Using PBE0@PBE in GPAW 26.7.0, I worked out the band gaps for 8 crystals that contain sulfur, and these calculated values make up the table below. The crystal structures had already been relaxed with PBE before these calculations were done. The column for mean atomic mass follows from the formula alone and did not need any calculation.

```
crystal      structure  band gap (eV)  mean atomic mass (u)
NaLiNbPS6           R3           2.26                    35
KNa2Nb3S9         P3m1           2.04                    43
Zn2CdS3          I-4m2           3.28                    57
KLuS2             R-3m           4.13                    70
WS3             P4/ncc           2.03                    70
Ba7SrZn4S12         Pm           3.83                    71
Ba4In2Te2S5     P4/mbm           3.53                    92
LaAgTeS         P2_1/c           2.13                   102
```

No clear trend links the band gap to the mean atomic mass in this set of results. Although the mean atomic mass of WS3 (70 u) is very close to that of Ba7SrZn4S12 (71 u), the band gap is quite different: 2.03 eV against 3.83 eV. The band gap ranges from 2.03 eV for WS3 up to 4.13 eV for KLuS2.